Table of outward shift of the neighbours and defect formation energy for point defects in crystals that contain molybdenum

This entry gives outward shift of the neighbours and defect formation energy for 10 point defects in crystals that contain molybdenum. The values come from PET-OMat-S calculations in UPET.

| crystal | crystal structure | defect | mean outward shift of neighbours (Å) | defect formation energy (eV) |
|---|---|---|---|---|
| CrMo3N4 | P-3m1 | Cr vacancy, cell of 31 atoms | 0.04 | -0.15 |
| TiNbMo2 | C2/m | Ti-on-Mo antisite, cell of 32 atoms | 0.01 | 0.10 |
| TaRuWMo | F-43m | Ta vacancy, cell of 31 atoms | -0.03 | 2.00 |
| TiMoCN | P3m1 | N vacancy (next to 6 Mo), cell of 31 atoms | 0.04 | 2.31 |
| ReMoTe2S2 | Imm2 | Te vacancy (next to 1 Mo and 2 Re), cell of 23 atoms | 0.04 | 2.64 |
| TiMo | Cmmm | Ti vacancy, cell of 31 atoms | -0.03 | 2.65 |
| NbAlMoC | P-6m2 | Nb vacancy, cell of 31 atoms | -0.05 | 3.11 |
| WMo3 | P4/mmm | Mo vacancy (next to 4 Mo and 4 W), cell of 31 atoms | -0.02 | 3.14 |
| GaMo4Se8 | F-43m | Se vacancy (3-fold site), cell of 25 atoms | -0.09 | 3.25 |
| MoB4 | Immm | Mo vacancy, cell of 39 atoms | -0.06 | 3.34 |

A larger outward shift of the neighbours mostly goes with a lower defect formation energy in this table. An example that breaks the trend is the N vacancy in TiMoCN, whose outward shift of the neighbours of 0.04 Å is larger than the 0.01 Å of the Ti-on-Mo antisite in TiNbMo2, but whose defect formation energy of 2.31 eV is higher than the 0.10 eV of the Ti-on-Mo antisite in TiNbMo2.

Defect energies are for neutral defects, with atoms exchanged with the pure elements.